The table lists the onset of strong absorption, band gap, refractive index at 589 nm and mean nearest-neighbour distance of 7 crystals that contain barium, calculated with r2SCAN in VASP 6.6.1.

```
crystal             onset of absorption above 10 per μm (eV)  band gap (eV)  refractive index at 589 nm  mean nearest-neighbour distance (Å)
Ba2ZrHfO6 (P4/mmm)                                       4.8           3.83                         2.1                               2.2588
BaSrP2O6 (Cm)                                            1.2           0.86                         1.0                               1.7599
BaHfP2O8 (P-3m1)                                         6.0           5.14                         1.7                               1.6853
BaHfAs2O8 (P-3m1)                                        5.8           4.58                         1.8                               1.8133
BaHfSb2O8 (P-3m1)                                        4.2           3.10                         1.9                               1.9648
BaHfN2O8 (P-3m1)                                         5.1           3.73                         1.8                               1.5440
Ba3P2S8 (P-3m1)                                          3.8           2.43                         2.4                               2.2900
```

The onset of strong absorption ranges from 1.2 eV for BaSrP2O6 to 6.0 eV for BaHfP2O8. In most cases, the crystals with the higher onset of strong absorption also have the larger band gap. Exceptions exist. For BaHfN2O8, the onset of strong absorption is 5.1 eV and the band gap 3.73 eV, for Ba2ZrHfO6 they are 4.8 eV and 3.83 eV, so the onset of strong absorption of BaHfN2O8 is higher while its band gap is smaller. The series BaHfN2O8 5.1 eV, BaHfP2O8 6.0 eV, BaHfAs2O8 5.8 eV, BaHfSb2O8 4.2 eV replaces one element by the next in its group, yet the onset of strong absorption follows no single direction.